The table that follows reports the maximum atomic spin moment and mean nearest-neighbour distance of 15 films that contain oxygen, each calculated with PBE in Quantum ESPRESSO.

| crystal | crystal structure | film | max. spin moment of an atom (μB) | mean nearest-neighbour distance (Å) |
|---|---|---|---|---|
| Ba2RuO4(001) | I4/mmm | 20.4 Å | 0.920 | 2.239 |
| Sr2VO4(001) | I4/mmm | 6.4 Å | 0.570 | 2.145 |
| Na6Cu2HgO6(110) | – | 7 Å, Cu at the surface | 0.381 | 2.075 |
| BaMnO3(11-20) | P6_3/mmc | 5.8 Å | 2.370 | 2.045 |
| Sr2CoReO6(100) | I4/m | 8.4 Å | 2.228 | 1.984 |
| TiTaO4(010) | Cmmm | 3.4 Å | 0.581 | 1.969 |
| TiRuO4(010) | Cmmm | 13.3 Å | 0.945 | 1.922 |
| V2SO3(100) | – | 9 Å, S at the surface | 1.044 | 1.918 |
| NbCrO4(110) | I4_1md | 7.0 Å | 2.280 | 1.906 |
| MgCu2O3(100) | Pmmn | 8.1 Å | 0.000 | 1.902 |
| TiFe2O5(001) | Cmcm | 10.1 Å | 3.583 | 1.893 |
| TiNbO4(100) | I-4m2 | 7.8 Å | 0.002 | 1.888 |
| Ti2V3O10(001) | – | 7 Å, Ti at the surface | 0.948 | 1.852 |
| TiVO4(100) | Cmmm | 13.0 Å | 0.720 | 1.842 |
| VO2(100) | rutile | 6.9 Å | 1.108 | 1.840 |

The values of the maximum atomic spin moment span from 0.000 μB, found for MgCu2O3(100), to 3.583 μB, found for TiFe2O5(001). No clear connection between the mean nearest-neighbour distance and the maximum atomic spin moment emerges from these values. The mean nearest-neighbour distance of TiFe2O5(001) (1.893 Å) is close to that of TiNbO4(100) (1.888 Å), whereas their maximum atomic spin moment is clearly different (3.583 μB and 0.002 μB).